**Calculated Poisson's ratio and minimum optical phonon frequency of crystals that contain sodium**

MACE-MPA-0 calculations in MACE gave the Poisson's ratio and minimum optical phonon frequency listed here for 20 crystals that contain sodium.

```json
[
  {"crystal": "NaAlGe", "structure": "half-Heusler", "Poisson's ratio": 0.3068, "min. optical phonon at Γ (cm⁻¹)": 229.59},
  {"crystal": "NaLiNi2O4", "structure": "P2/m", "Poisson's ratio": 0.2451, "min. optical phonon at Γ (cm⁻¹)": 165.63},
  {"crystal": "Na2BeSiO4", "structure": "Pc", "Poisson's ratio": 0.2489, "min. optical phonon at Γ (cm⁻¹)": 121.09},
  {"crystal": "Na4PtO4", "structure": "I4/m", "Poisson's ratio": 0.3050, "min. optical phonon at Γ (cm⁻¹)": 115.43},
  {"crystal": "Na2NbBiO6", "structure": "R3", "Poisson's ratio": 0.2955, "min. optical phonon at Γ (cm⁻¹)": 108.31},
  {"crystal": "NaZr2BiO6", "structure": "R3", "Poisson's ratio": 0.2813, "min. optical phonon at Γ (cm⁻¹)": 107.99},
  {"crystal": "Na2VBiO6", "structure": "R3", "Poisson's ratio": 0.3444, "min. optical phonon at Γ (cm⁻¹)": 101.99},
  {"crystal": "Na2LiSbO4", "structure": "P-6m2", "Poisson's ratio": 0.3852, "min. optical phonon at Γ (cm⁻¹)": 95.88},
  {"crystal": "NaCdSi", "structure": "P4/nmm", "Poisson's ratio": 0.3090, "min. optical phonon at Γ (cm⁻¹)": 82.52},
  {"crystal": "KNa2PS4", "structure": "I-42m", "Poisson's ratio": 0.3208, "min. optical phonon at Γ (cm⁻¹)": 66.66},
  {"crystal": "NaPt2S3", "structure": "R-3m", "Poisson's ratio": 0.3584, "min. optical phonon at Γ (cm⁻¹)": 66.06},
  {"crystal": "Na4PbO3", "structure": "Cc", "Poisson's ratio": 0.2950, "min. optical phonon at Γ (cm⁻¹)": 53.78},
  {"crystal": "Na6CdSn2", "structure": "C2/m", "Poisson's ratio": 0.3279, "min. optical phonon at Γ (cm⁻¹)": 37.57},
  {"crystal": "NaBiTe2", "structure": "Fdd2", "Poisson's ratio": 0.2292, "min. optical phonon at Γ (cm⁻¹)": 29.84},
  {"crystal": "NaLaTi2O6", "structure": "Pmm2", "Poisson's ratio": 0.2852, "min. optical phonon at Γ (cm⁻¹)": 28.29},
  {"crystal": "NaSbO2", "structure": "C2/c", "Poisson's ratio": 0.2810, "min. optical phonon at Γ (cm⁻¹)": 21.39},
  {"crystal": "NaTa2BiO6", "structure": "Fm-3m", "Poisson's ratio": 0.3338, "min. optical phonon at Γ (cm⁻¹)": -93.00},
  {"crystal": "NaLiTa2S6", "structure": "Cmmm", "Poisson's ratio": 0.2903, "min. optical phonon at Γ (cm⁻¹)": -183.19},
  {"crystal": "NaLiBi2O6", "structure": "Cmmm", "Poisson's ratio": 0.3038, "min. optical phonon at Γ (cm⁻¹)": -198.12},
  {"crystal": "NaTiTa2O6", "structure": "Fm-3m", "Poisson's ratio": 0.3534, "min. optical phonon at Γ (cm⁻¹)": -201.58}
]
```

In this table, minimum optical phonon frequency and Poisson's ratio show no clear relation.

Any negative phonon frequency in the table is an imaginary one, and its presence means that this form of the structure is not stable.